We report the mean nearest-neighbour distance and density of 16 crystals of space group P-3m1, calculated at the CHGNet 0.3.0 level with the chgnet package. The formula alone determines the mean atomic mass listed in the table.

| crystal | mean nearest-neighbour distance (Å) | density (g/cm³) | mean atomic mass (u) |
|---|---|---|---|
| Li2MnO2 | 2.038 | 3.5 | 20 |
| V2CN | 2.065 | 6.1 | 32 |
| K2SnF6 | 2.182 | 3.4 | 35 |
| ZrTi2C3 | 2.214 | 5.5 | 37 |
| CoNi2O3 | 2.118 | 6.5 | 37 |
| Ga3InCu4O8 | 1.913 | 6.1 | 44 |
| K2PtC2 | 2.115 | 4.1 | 59 |
| Tl2SnF6 | 2.229 | 6.3 | 71 |
| Hf2TiN3 | 2.213 | 11.2 | 74 |
| La2SeO2 | 2.570 | 6.1 | 78 |
| NiPd | 2.543 | 10.3 | 83 |
| Sn3Se2S | 2.977 | 5.6 | 91 |
| CoNiTe2 | 2.622 | 8.6 | 93 |
| MnPdTe2 | 2.820 | 7.7 | 104 |
| Mg2Au3 | 2.740 | 10.4 | 128 |
| Pb3Se2S | 3.056 | 7.7 | 135 |

Crystals with a higher mean atomic mass tend to have a larger mean nearest-neighbour distance as well. For Ga3InCu4O8 and K2SnF6, the trend is reversed: 44 u against 35 u in mean atomic mass, but 1.913 Å against 2.182 Å in mean nearest-neighbour distance, so the mean nearest-neighbour distance of Ga3InCu4O8 is smaller. Across the set, mean nearest-neighbour distance spans 1.913 Å (Ga3InCu4O8) to 3.056 Å (Pb3Se2S).